## Volume per atom and maximum atomic spin moment for a set of crystals that contain magnesium

This table contains 8 crystals that contain magnesium. Their volume per atom and maximum atomic spin moment were computed with PBEsol in VASP.

| crystal | structure | volume per atom (Å³) | max. spin moment of an atom (μB) |
|---|---|---|---|
| MgAl4CuO8 | F-43m | 9.48 | 0.61 |
| LiMg2Co3O8 | R3m | 9.49 | 0.52 |
| MgCu2WO6 | R3 | 10.40 | 0.63 |
| La2MgMnO6 | R-3 | 11.45 | 2.64 |
| MgCu3O4 | Amm2 | 11.86 | 0.28 |
| Sr2MgReO6 | I4/m | 12.20 | 0.67 |
| GdMgNi4 | F-43m | 13.80 | 6.81 |
| MgMnTe2 | Cm | 31.38 | 4.13 |

A larger maximum atomic spin moment is in general accompanied by a larger volume per atom. One departure is seen for MgAl4CuO8, whose maximum atomic spin moment of 0.61 μB is larger than the 0.28 μB of MgCu3O4, while its volume per atom of 9.48 Å³ is smaller than the 11.86 Å³ of MgCu3O4. Among the crystals listed, GdMgNi4 has the largest maximum atomic spin moment, at 6.81 μB, and MgCu3O4 the smallest, at 0.28 μB.